**Formation energy, bulk modulus and mean nearest-neighbour distance of crystals of space group P6_3mc from calculation**

Calculated formation energy, bulk modulus and mean nearest-neighbour distance of 12 crystals of space group P6_3mc are collected in the table. All values were obtained with PBEsol in the unnamed plane-wave code.

| crystal | formation energy (eV/atom) | bulk modulus (GPa) | mean nearest-neighbour distance (Å) |
|---|---|---|---|
| KGeSb | -0.2458 | 27 | 2.9527 |
| NaHgP | -0.2037 | 33 | 2.6229 |
| Zn2CdTe3 | -0.3708 | 46 | 2.6584 |
| CaCdGeP2 | -0.4418 | 54 | 2.5700 |
| ZnHgSe2 | -0.4073 | 56 | 2.4952 |
| CaInAsO | -1.4428 | 60 | 2.2871 |
| CaGaAsO | -1.6366 | 67 | 2.1244 |
| CaAlAsO | -1.8752 | 72 | 2.0754 |
| LiScGe | -0.6797 | 73 | 2.5948 |
| MgZn2O3 | -1.8653 | 136 | 1.9708 |
| Mg2Pt3O8 | -1.2461 | 138 | 2.0013 |
| ZrNiGe | -0.8507 | 157 | 2.4861 |

- The bulk modulus is highest for ZrNiGe (157 GPa) and lowest for KGeSb (27 GPa).
- Crystals with a higher bulk modulus tend to have a smaller mean nearest-neighbour distance.
- Compared with CaInAsO, LiScGe has a higher bulk modulus (73 GPa against 60 GPa) but a larger mean nearest-neighbour distance (2.5948 Å against 2.2871 Å), contrary to the trend.
- CaAlAsO and LiScGe are close in bulk modulus (72 GPa versus 73 GPa) but differ clearly in mean nearest-neighbour distance (2.0754 Å versus 2.5948 Å).